# Maximum atomic spin moment, distance to the site's neighbours and gap between filled and empty levels of carbon-doped crystals that contain nitrogen: calculated values

The table lists the maximum atomic spin moment, distance to the site's neighbours and gap between filled and empty levels of 7 carbon-doped crystals that contain nitrogen, which I calculated with r2SCAN+rVV10 in the unnamed code.

| crystal | crystal structure | defect | max. spin moment of an atom (μB) | mean distance to neighbours (Å) | gap between filled and empty levels (eV) |
|---|---|---|---|---|---|
| Si5GeN8 | Pm | C-doped, cell of 42 atoms | 0.404 | 1.82 | 1.298 |
| Li2MnN2 | P-3m1 | C-doped, cell of 45 atoms | 2.666 | 2.01 | 0.169 |
| Si3N4 | P6_3/m | C-doped, cell of 42 atoms | 0.402 | 1.81 | 1.663 |
| CdSiN2 | Pna2_1 | C-doped, cell of 32 atoms | 0.366 | 1.84 | 0.537 |
| Si2Ge3SnN8 | Pm | C-doped, cell of 28 atoms | 0.436 | 1.89 | 1.052 |
| ScAlIn3N5 | R3m | C-doped, cell of 30 atoms | 0.370 | 2.15 | 0.357 |
| BN | P-6m2 | C-doped, cell of 48 atoms | 0.231 | 1.51 | 1.045 |

C-doped ScAlIn3N5 has the largest distance to the site's neighbours in the table (2.15 Å), and C-doped BN has the smallest distance to the site's neighbours (1.51 Å). In general, where the distance to the site's neighbours is larger, the gap between filled and empty levels tends to be smaller. Compared with C-doped BN, C-doped Si5GeN8 has a larger distance to the site's neighbours (1.82 Å against 1.51 Å) and still a gap between filled and empty levels that is larger (1.298 eV against 1.045 eV).